The table lists the density, longitudinal speed of sound and transverse speed of sound of 7 crystals that contain lithium, calculated with SevenNet-0+D3(BJ) in SevenNet.

| crystal | structure | density (g/cm³) | longitudinal speed of sound (km/s) | transverse speed of sound (km/s) |
|---|---|---|---|---|
| Li3PSeS3 | Cm | 2.446 | 3.866 | 1.560 |
| LiInO2 | P4_12_12 | 4.713 | 4.518 | 2.147 |
| LiNbO3 | R3c | 4.563 | 6.125 | 3.325 |
| KLiTa2O6 | Pmm2 | 6.582 | 6.451 | 3.531 |
| LiBS2 | I-42d | 2.329 | 6.301 | 3.019 |
| LiBiO3 | R-3 | 7.022 | 3.836 | 1.857 |
| BaLiH3 | cubic perovskite | 3.976 | 4.658 | 2.819 |

In the table, LiBS2 has the lowest density, 2.329 g/cm³, and LiBiO3 the highest, 7.022 g/cm³. In this set, knowing the density gives no useful indication of the longitudinal speed of sound.